Minimum direct gaps of crystals of three elements

For 9 crystals of three elements, the minimum direct gaps given here were computed with r2SCAN+rVV10, using VASP. Before these calculations, each structure was relaxed with LDA. The column of mean atomic masses is derived from the formulas and is independent of the calculations.

```json
[
  {"crystal": "Si2N2O (Cmc2_1)", "minimum direct gap (eV)": 5.5, "mean atomic mass (u)": 20},
  {"crystal": "Si2GeN4 (Pm)", "minimum direct gap (eV)": 4.5, "mean atomic mass (u)": 26},
  {"crystal": "CuPN2 (I-42d)", "minimum direct gap (eV)": 2.3, "mean atomic mass (u)": 31},
  {"crystal": "MgGeN2 (Pna2_1)", "minimum direct gap (eV)": 3.5, "mean atomic mass (u)": 31},
  {"crystal": "Sc2ZnO4 (spinel)", "minimum direct gap (eV)": 3.7, "mean atomic mass (u)": 31},
  {"crystal": "Zn4WO7 (F-43m)", "minimum direct gap (eV)": 3.2, "mean atomic mass (u)": 46},
  {"crystal": "Li2BiCl5 (I4/m)", "minimum direct gap (eV)": 2.6, "mean atomic mass (u)": 50},
  {"crystal": "Cd4PbSe5 (Imm2)", "minimum direct gap (eV)": 1.9, "mean atomic mass (u)": 105},
  {"crystal": "HgPbS2 (R3m)", "minimum direct gap (eV)": 1.2, "mean atomic mass (u)": 118}
]
```

Sorting the table by minimum direct gap shows the mean atomic mass changing in the opposite direction in most cases, if not in all. Among the crystals that break the pattern are Zn4WO7 and CuPN2, where a larger minimum direct gap for Zn4WO7 (3.2 eV against 2.3 eV) goes with a higher mean atomic mass (46 u against 31 u).